# Calculated mean nearest-neighbour distance, density and formation energy for a set of crystals that contain indium

Listed below are 10 crystals that contain indium together with their mean nearest-neighbour distance, density and formation energy. These quantities were computed with PET-OMat-S+D3(BJ), and the calculations were run in UPET.

```
crystal         structure  mean nearest-neighbour distance (Å)  density (g/cm³)  formation energy (eV/atom)
In4Bi2Te8Se            Cm                                 2.93              7.1                     -0.2542
In3Sb3Te5Se4           Cm                                 2.85              6.5                     -0.2730
In3SbAs2               Cm                                 2.68              5.6                     -0.1090
GaIn5Te2Se4            Cm                                 2.67              5.5                     -0.4083
In12BiSb2As3P6         P1                                 2.60              5.4                     -0.0915
Al3InAs4               Cm                                 2.47              4.3                     -0.3390
Ga3In2P5              R3m                                 2.39              4.4                     -0.2839
ScInN2              P-3m1                                 2.28              6.5                     -0.9936
Al2GaInN4          P4/mmm                                 2.04              6.2                     -0.5547
Al3InN4              P3m1                                 1.91              4.5                     -1.0876
```

Of all the entries, In12BiSb2As3P6 shows the highest formation energy (-0.0915 eV/atom), while Al3InN4 shows the lowest formation energy (-1.0876 eV/atom). The formation energy and the mean nearest-neighbour distance vary largely in the same direction: a higher formation energy usually coincides with a larger mean nearest-neighbour distance. A counterexample is provided by In12BiSb2As3P6 and In3Sb3Te5Se4. With a formation energy of -0.0915 eV/atom, In12BiSb2As3P6 exceeds the -0.2730 eV/atom of In3Sb3Te5Se4 in this respect, yet its mean nearest-neighbour distance is smaller: 2.60 Å, as opposed to 2.85 Å for In3Sb3Te5Se4. A comparison of averages gives a mean formation energy of -0.8786 eV/atom for the 3 crystals that contain nitrogen, against -0.2513 eV/atom for all other entries.